**Crystals that contain lead and their computed volume per atom, density and formation energy**

The table lists volume per atom, density and formation energy for 9 crystals that contain lead. All values were calculated with r2SCAN in VASP 6.6.1.

```
crystal            structure  volume per atom (Å³)  density (g/cm³)  formation energy (eV/atom)
Ba2ZrPbO6               I4/m                  15.3             7.26                     -2.8280
PbZrO3      cubic perovskite                  14.3             8.03                     -2.7106
Zr2SnPb3O9              Amm2                  14.4             8.19                     -2.3841
TaPbNO2               P4/mmm                  13.4            10.79                     -1.7636
CsPbBr3                 Pnma                  38.5             5.01                     -1.6165
HgPb2S3                 Immm                  24.8             7.93                     -0.4501
SnPbTeS                  R3m                  29.4             6.86                     -0.4495
SnPb               CsCl type                  29.1             9.31                      0.1553
Si7Pb9                    Cm                  31.1             6.87                      0.3843
```

The density ranges from 5.01 g/cm³ for CsPbBr3 to 10.79 g/cm³ for TaPbNO2. As a tendency, a higher density goes with a smaller volume per atom.

One exception involves SnPb and Ba2ZrPbO6. Of the two, SnPb has the higher density, 9.31 g/cm³ to 7.26 g/cm³. Its volume per atom, at 29.1 Å³, is larger than the 15.3 Å³ of Ba2ZrPbO6. Density equals mean atomic mass divided by volume per atom. For SnPb the mean atomic mass is 162.95 u. For Ba2ZrPbO6 it is 66.91 u. This difference makes SnPb denser than Ba2ZrPbO6, even with its larger volume per atom. Consider PbZrO3 and HgPb2S3. Their density is almost equal, at 8.03 g/cm³ and 7.93 g/cm³. Their volume per atom is not, at 14.3 Å³ and 24.8 Å³.